Change in volume per atom and substitution energy, computed for point defects in crystals that contain phosphorus

Below you'll find the change in volume per atom and substitution energy of 8 point defects in crystals that contain phosphorus. Everything was calculated in the unnamed code at the r2SCAN+D3(BJ) level.

| crystal | crystal structure | defect | change in volume (%) | substitution energy (eV) |
|---|---|---|---|---|
| Nb6AsP5 | C2 | W-doped, cell of 60 atoms | -0.42 | 1.204 |
| BeCdSn2P4 | I-4 | Sb-doped, cell of 32 atoms | 0.72 | 1.620 |
| MgGeP2 | I-42d | Ag-doped, cell of 40 atoms | -0.50 | 2.266 |
| Al4As3P | Amm2 | Hg-doped, cell of 64 atoms | 0.60 | 2.421 |
| AlP | NiAs type | Sn-doped, cell of 72 atoms | 1.01 | 1.680 |
| TiPBr | P3m1 | C-doped, cell of 27 atoms | -2.27 | 2.485 |
| Al5As2P3 | I-4m2 | Si-doped, cell of 50 atoms | -0.64 | 2.005 |
| MgSnAsP | I2_12_12_1 | Ca-doped, cell of 40 atoms | 1.49 | -0.400 |

Change in volume per atom and substitution energy mostly pull in opposite directions in this table. Hg-doped Al4As3P and Si-doped Al5As2P3 don't follow the trend. The change in volume per atom of Hg-doped Al4As3P is 0.60 %, that of Si-doped Al5As2P3 -0.64 %, yet Hg-doped Al4As3P has the higher substitution energy: 2.421 eV against 2.005 eV. The highest substitution energy in the table belongs to C-doped TiPBr, at 2.485 eV, and the lowest to Ca-doped MgSnAsP, at -0.400 eV. A note on the defects: they are neutral, and the energies assume atoms are exchanged with the pure elements.